Calculations with optB88-vdW in VASP supplied the density of states near the Fermi level, density, formation energy and lattice parameter a of the 10 crystals of space group P-6m2 that contain nitrogen shown in the table.

| crystal | DOS within 0.2 eV of the Fermi level (states/eV per atom) | density (g/cm³) | formation energy (eV/atom) | a (Å) |
|---|---|---|---|---|
| ZrTi3N4 | 0.36 | 5.90 | −1.822 | 3.0057 |
| ZrNb3N4 | 0.23 | 8.00 | −1.479 | 3.0235 |
| Ti2CN | 0.38 | 4.35 | −1.315 | 3.5502 |
| ScV2BrN2 | 0.78 | 5.35 | −1.119 | 3.1193 |
| VMoN2 | 0.50 | 7.69 | −0.962 | 2.8212 |
| NbMoN2 | 0.47 | 8.44 | −0.867 | 2.9265 |
| V2CN | 0.59 | 5.13 | −0.839 | 3.4245 |
| ZrMo3N4 | 0.48 | 8.49 | −0.713 | 2.9627 |
| BSbN2 | 0.47 | 5.31 | 1.471 | 3.4489 |
| Al2B2SbN3 | 0.50 | 3.45 | 1.913 | 3.7757 |

- As the density increases, the lattice parameter a tends to decrease.
- Take ZrMo3N4 and VMoN2. The density of ZrMo3N4 is higher, 8.49 g/cm³ against 7.69 g/cm³, but its lattice parameter a, 2.9627 Å, is larger than that of VMoN2, 2.8212 Å.
- Among the crystals listed, Al2B2SbN3 has the largest lattice parameter a, at 3.7757 Å, and VMoN2 the smallest lattice parameter a, at 2.8212 Å.